## Formation energy and volume per atom of crystals of three elements

Calculated formation energy and volume per atom of 13 crystals of three elements (PBEsol, the unnamed code). The formula alone gives the mean atomic mass. It is not a calculated result.

| crystal | structure | formation energy (eV/atom) | volume per atom (Å³) | mean atomic mass (u) |
|---|---|---|---|---|
| Ge4Sn5C | Imm2 | 0.266 | 25.6 | 89.61 |
| Zr4Sb4C | I4/mmm | 0.032 | 29.9 | 95.99 |
| LiMg14Zr | Amm2 | 0.029 | 22.1 | 27.40 |
| HfNbMo2 | P2/m | 0.015 | 17.0 | 115.82 |
| Ag3Au2Pt | C2 | -0.029 | 16.4 | 152.10 |
| FeRu2Sn3 | Imma | -0.093 | 18.8 | 102.35 |
| In2AsP | Pmn2_1 | -0.196 | 26.7 | 83.88 |
| Zn2Cu3S5 | I4/mmm | -0.298 | 14.6 | 48.17 |
| Nb4V2C3 | P-3m1 | -0.494 | 12.8 | 56.62 |
| Pt4Si3Ge | R3m | -0.534 | 15.0 | 117.15 |
| ZrHfH4 | R-3m | -0.621 | 8.8 | 45.62 |
| CaAg2O2 | I4_1/amd | -1.156 | 15.1 | 57.56 |
| Ba2IrO4 | I4/mmm | -1.999 | 14.9 | 75.84 |

Ge4Sn5C has the highest formation energy (0.266 eV/atom), Ba2IrO4 the lowest formation energy (-1.999 eV/atom). Where the volume per atom is larger, the formation energy is mostly higher as well.

The trend does not hold for In2AsP and HfNbMo2. In2AsP has the larger volume per atom, 26.7 Å³ against 17.0 Å³, but its formation energy is lower, -0.196 eV/atom against 0.015 eV/atom. For Pt4Si3Ge the volume per atom is 15.0 Å³ and the formation energy -0.534 eV/atom, for Ba2IrO4 they are 14.9 Å³ and -1.999 eV/atom. Similar volume per atom, clearly different formation energy.